**Calculated band gaps of crystals that contain cadmium**

Calculations with r2SCAN in the unnamed plane-wave code gave the band gaps shown here for 10 crystals that contain cadmium. Lattice parameters and atomic positions come from an earlier relaxation with PBE. Mean atomic masses are taken from the formulas, not from the calculations.

| crystal | structure | mean atomic mass (u) | band gap (eV) |
|---|---|---|---|
| Cd3Hg3Te5S | Pmmm | 134.1 | 0.00 |
| CdSn3Te4 | Pm-3m | 122.4 | 0.00 |
| Cd2Bi | Fmmm | 144.6 | 0.00 |
| Cd4Pd3 | C2/m | 109.8 | 0.00 |
| Cd2Ni3Sn2 | C2/m | 91.2 | 0.00 |
| MgCdSn2PbS5 | Fmm2 | 74.2 | 0.25 |
| Zn2Cd3O5 | R-3m | 54.8 | 0.34 |
| Cd2TeSe | R3m | 107.8 | 0.61 |
| Cd4TeSe2S | Pm | 95.9 | 0.68 |
| NaCdAsO4 | Pnma | 39.2 | 2.71 |

Where the band gap is larger, the mean atomic mass is mostly lower. An exception is Cd2TeSe: its band gap is larger than that of Cd2Ni3Sn2 (0.61 eV against 0.00 eV), but its mean atomic mass is higher (107.8 u against 91.2 u).